Calculated mean nearest-neighbour distance and formation energy across crystals that contain silicon

We calculated the mean nearest-neighbour distance and formation energy of 13 crystals that contain silicon. The method was PET-OMAD-S, and the program was UPET 0.3.1. The results fill the table below. The mean atomic mass is not a calculated result. It follows directly from each formula.

\begin{tabular}{lrrrr}
\hline
crystal & structure & mean nearest-neighbour distance (Å) & mean atomic mass (u) & formation energy (eV/atom) \\
\hline
TiTaSi4 & Amm2 & 2.50 & 56.86 & -0.55 \\
Si3Ge2C & I-4m2 & 2.18 & 40.25 & 0.24 \\
Ta2SiGe & Pmm2 & 2.66 & 115.65 & -0.27 \\
ZrHfSiGe & Pmm2 & 2.73 & 92.61 & -0.59 \\
TiPdSi & half-Heusler & 2.52 & 60.79 & -0.69 \\
Zr3Si3N8 & P-6 & 1.83 & 33.57 & -1.21 \\
Si3Ge2 & Imm2 & 2.38 & 45.90 & 0.01 \\
Hf2Si2PBr & P4mm & 2.65 & 87.34 & -0.83 \\
ZrHfSi2 & P4/mmm & 2.66 & 81.47 & -0.68 \\
Ru2SiGe & Pmn2\_1 & 2.45 & 75.71 & -0.46 \\
HfWSiC & R3m & 2.28 & 100.61 & -0.38 \\
Si6Ge3PbC4 & R3m & 2.10 & 45.83 & 0.15 \\
NbPt2Si3 & Pmc2\_1 & 2.46 & 94.55 & -0.73 \\
\hline
\end{tabular}

ZrHfSiGe has the largest mean nearest-neighbour distance in the table, at 2.73 Å. Zr3Si3N8 has the smallest, at 1.83 Å. In most cases, the crystal with the larger mean nearest-neighbour distance also has the higher mean atomic mass. The tendency does not hold for TiPdSi and HfWSiC. With 2.52 Å against 2.28 Å, TiPdSi has the larger mean nearest-neighbour distance, but with 60.79 u against 100.61 u, its mean atomic mass is lower. ZrHfSi2 breaks the pattern too when set beside NbPt2Si3. It has the larger mean nearest-neighbour distance of the two, 2.66 Å against 2.46 Å. Its mean atomic mass of 81.47 u is still lower than the 94.55 u found for NbPt2Si3.